Young's modulus, transverse speed of sound and elastic constant C33 for a set of crystals that contain lithium

The Young's modulus, transverse speed of sound and elastic constant C33 shown below were computed for 16 crystals that contain lithium using LDA in SIESTA.

| crystal | structure | Young's modulus (GPa) | transverse speed of sound (km/s) | C33 (GPa) |
|---|---|---|---|---|
| LiInSe2 | P3m1 | 35 | 1.7 | 53.9 |
| LiAl2AgTe4 | I-4 | 41 | 1.8 | 54.4 |
| CsLiSe | P4/nmm | 37 | 1.8 | 37.8 |
| RbLiSe | P4/nmm | 36 | 1.9 | 42.3 |
| LiAl2AgSe4 | I-4 | 47 | 2.0 | 64.6 |
| LiInS2 | P3m1 | 42 | 2.1 | 60.1 |
| NaLiBr2 | P4/mmm | 43 | 2.2 | 61.1 |
| KLiSe | P4/nmm | 47 | 2.5 | 49.8 |
| NaLiSe | P4/nmm | 51 | 2.7 | 61.8 |
| LiBiO3 | R-3c | 155 | 2.9 | 157.0 |
| LiBiO3 | R3c | 158 | 2.9 | 155.6 |
| BaLi2S2 | P-3m1 | 71 | 2.9 | 93.7 |
| Li3BrCl2 | I4/mmm | 63 | 3.0 | 75.3 |
| LiTaO3 | R3c | 232 | 3.5 | 284.8 |
| NaLiTaNbO6 | R3 | 198 | 3.6 | 245.7 |
| NaLi5P2 | P3m1 | 74 | 4.4 | 77.9 |

On the whole, the Young's modulus is higher where the elastic constant C33 is higher, although the trend is not strict. Not every pair follows this pattern. Although LiInS2 has a higher elastic constant C33 than KLiSe, 60.1 GPa versus 49.8 GPa, its Young's modulus of 42 GPa is lower than that of KLiSe, which is 47 GPa. If we separate the 4 crystals that contain oxygen from the rest, their mean elastic constant C33 is 210.8 GPa, against 61.1 GPa for the others.